# Crystals of space group Pmmm: minimum direct gap, formation energy, effective electron mass and effective hole mass

For 13 crystals of space group Pmmm I have computed the minimum direct gap, formation energy, effective electron mass and effective hole mass with PBEsol, using GPAW. The results are collected in the table below.

| crystal | minimum direct gap (eV) | formation energy (eV/atom) | electron mass (mₑ) | hole mass (mₑ) |
|---|---|---|---|---|
| HfTi2SiO8 | 1.34 | −2.9649 | 0.9 | 2.4 |
| SrHfTiPbO6 | 2.39 | −2.8565 | 0.7 | 0.5 |
| Ca6As2Br3Cl3 | 1.55 | −1.9689 | 0.4 | 0.4 |
| NaLi3H4 | 3.28 | −0.3441 | 0.4 | 0.6 |
| Si3SnO8 | 3.06 | −2.3313 | 0.4 | 1.4 |
| HfSiGe2O8 | 1.51 | −2.2881 | 0.3 | 1.8 |
| Si2SnPbO8 | 0.88 | −1.8637 | 0.2 | 1.4 |
| CsGeI2Br | 1.68 | −1.0682 | 0.2 | 0.3 |
| Cs2SnPbBr3Cl3 | 0.80 | −1.4493 | 0.1 | 0.1 |
| Cs2SnPbIBr5 | 0.62 | −1.3403 | 0.1 | 0.1 |
| Rb2SnPbIBr5 | 0.57 | −1.2755 | 0.1 | 0.1 |
| K2SnPbIBr5 | 0.54 | −1.2271 | 0.1 | 0.1 |
| Tl2SnPbIBr5 | 0.42 | −0.7891 | 0.1 | 0.1 |

No crystal in the table exceeds NaLi3H4 in minimum direct gap (3.28 eV), and none falls below Tl2SnPbIBr5 (0.42 eV). I find that minimum direct gap and effective electron mass tend to rise together: where the minimum direct gap is larger, the effective electron mass is usually larger as well. I note an exception in NaLi3H4 and HfTi2SiO8. Although NaLi3H4 has a larger minimum direct gap (3.28 eV) than HfTi2SiO8 (1.34 eV), its effective electron mass of 0.4 mₑ is smaller than the 0.9 mₑ found for HfTi2SiO8. I have separated the 7 crystals that contain bromine from the rest. Their mean minimum direct gap is 0.88 eV, against 2.08 eV for the others.